Films with (101) faces: mean nearest-neighbour distance and work function

Calculated mean nearest-neighbour distance and work function of 14 films with (101) faces are given below. Method: r2SCAN. Program: unnamed code.

| crystal | crystal structure | film | mean nearest-neighbour distance (Å) | work function (eV) |
|---|---|---|---|---|
| La2BiTe(101) | I4_1/amd | 11.6 Å | 3.176 | 3.2 |
| Zr2Nb6Ru(101) | – | 9 Å, Zr at the surface | 2.724 | 3.3 |
| NbRh(101) | P4/mmm | 9.1 Å | 2.682 | 4.6 |
| Nb3V13Pt2(101) | – | 11 Å, Nb at the surface | 2.531 | 3.6 |
| Th4AgHg(101) | – | 9 Å, Hg at the surface | 3.096 | 3.4 |
| ThBiSe(101) | P4/nmm | 11.6 Å | 3.043 | 3.9 |
| Th4AlAu(101) | – | 9 Å, Au at the surface | 3.018 | 3.2 |
| Mg2Pt(101) | I4/mcm | 18.9 Å | 2.669 | 3.9 |
| VO2(101) | rutile | 9.5 Å | 1.771 | 5.1 |
| ScCo2Sn3(101) | – | 8 Å, Sc at the surface | 2.558 | 3.9 |
| W2B(101) | I4/mcm | 5.4 Å | 2.292 | 4.2 |
| Ti5AlSb2(101) | I4/mcm | 4.6 Å | 2.694 | 4.0 |
| TiCu(101) | P4/nmm | 16.6 Å | 2.561 | 4.4 |
| Sc3AlCu2(101) | P4/mmm | 12.3 Å | 2.721 | 3.6 |

- Work function and mean nearest-neighbour distance tend to move in opposite directions: where work function is larger, mean nearest-neighbour distance is mostly smaller.
- One exception: Ti5AlSb2(101), with work function 4.0 eV, has a mean nearest-neighbour distance of 2.694 Å, while Nb3V13Pt2(101), with work function 3.6 eV, has 2.531 Å. So Ti5AlSb2(101) has the larger work function but its mean nearest-neighbour distance is larger.
- La2BiTe(101) has the largest mean nearest-neighbour distance in the table (3.176 Å), VO2(101) the smallest (1.771 Å).